Using PBE as implemented in VASP 6.6.1, we computed the change in volume per atom, substitution energy and distance to the site's neighbours of 9 point defects in crystals that contain molybdenum. The table below summarizes these values.

```
crystal     crystal structure                                                                defect  change in volume (%)  substitution energy (eV)  mean distance to neighbours (Å)
W3MoO12                  Amm2                                             N-doped, cell of 32 atoms                   0.3                       4.5                            1.715
FePt2MoSn2                R3m                                            Pb-doped, cell of 24 atoms                   4.6                       3.5                            2.997
Zr2Rh3Mo                 R-3m  Ta-doped, −1.5% biaxial strain in the (0001) plane, cell of 24 atoms                  -0.4                       1.0                            3.071
NbWMoC3                  P3m1                                             B-doped, cell of 24 atoms                   0.8                       0.9                            2.257
MoP2                 P6_3/mmc                                            Ta-doped, cell of 24 atoms                   0.8                       0.0                            2.467
ReMoTe2S2                Imm2                                            Se-doped, cell of 24 atoms                  -1.5                      -0.1                            2.728
Cr2MoSi6                 C222                                             V-doped, cell of 36 atoms                  -0.7                      -0.2                            2.535
WMoSi2Ge2                P4mm                                            Nb-doped, cell of 24 atoms                   0.9                      -0.8                            2.701
KAgMo2C2                P-6m2                                            In-doped, cell of 24 atoms                   0.8                      -1.0                            3.098
```

No clear connection between the change in volume per atom and the distance to the site's neighbours emerges from these values. Among these crystals, Pb-doped FePt2MoSn2 has the largest change in volume per atom at 4.6 %, while Se-doped ReMoTe2S2 has the smallest at -1.5 %.